The table lists 14 crystals of space group I-42m. For each crystal it gives the Poisson's ratio and heat capacity at 300 K. All values were calculated with PET-OMAD-S in UPET 0.3.1.

| crystal | Poisson's ratio | isobaric heat capacity at 300 K (J/(K·mol of atoms)) |
|---|---|---|
| GaAl3N4 | 0.26 | 16.1 |
| Rb3VO8 | 0.31 | 21.0 |
| Ga3InP4 | 0.28 | 22.2 |
| Hf4Si3GeS4 | 0.25 | 22.6 |
| In4AsP3 | 0.29 | 23.0 |
| Hf4SiGe3S4 | 0.26 | 23.1 |
| In4BiP3 | 0.30 | 23.3 |
| ZnCu2GeSe4 | 0.33 | 23.8 |
| Cu2HgSiTe4 | 0.34 | 23.9 |
| AlIn3Sb4 | 0.28 | 23.9 |
| Cu2ZnSnSe4 | 0.33 | 24.0 |
| ZnCu2GeTe4 | 0.32 | 24.2 |
| Na4Mg3ZnAs4 | 0.26 | 24.3 |
| Na4MgZn3As4 | 0.25 | 24.7 |

Knowing the Poisson's ratio does not help to predict the heat capacity at 300 K for these crystals.